### Iron-doped crystals and their calculated gap between filled and empty levels and maximum atomic spin moment

For 9 iron-doped crystals we calculated the gap between filled and empty levels and maximum atomic spin moment with PBE, using CP2K, and the results are collected in the table below. All structures were relaxed with PBEsol before these calculations.

\begin{tabular}{lrrrr}
\hline
crystal & crystal structure & defect & gap between filled and empty levels (eV) & max. spin moment of an atom (μB) \\
\hline
GeO2 & P4\_2/mnm & Fe-doped, cell of 24 atoms & 0.673 & 1.7 \\
MgGeN2 & P3m1 & Fe-doped, +2\% biaxial strain in the (0001) plane, cell of 36 atoms & 0.270 & 3.1 \\
HfSiO4 & P2\_1 & Fe-doped, cell of 24 atoms & 1.242 & 3.1 \\
LuNbSi2O8 & I-4m2 & Fe-doped, cell of 36 atoms & 0.000 & 3.2 \\
SiGeO4 & C222\_1 & Fe-doped, cell of 24 atoms & 0.959 & 3.2 \\
SrTiO3 & cubic perovskite & Fe-doped, cell of 40 atoms & 0.000 & 3.2 \\
BaZrO3 & cubic perovskite & Fe-doped, cell of 40 atoms & 0.000 & 3.5 \\
ScAlN2 & Cm & Fe-doped, +1.5\% biaxial strain in the (10-10) plane, cell of 36 atoms & 1.279 & 3.8 \\
LaAlO3 & R-3c & Fe-doped, cell of 40 atoms & 0.976 & 4.1 \\
\hline
\end{tabular}

Across this set, knowing the gap between filled and empty levels of a crystal says little about its maximum atomic spin moment.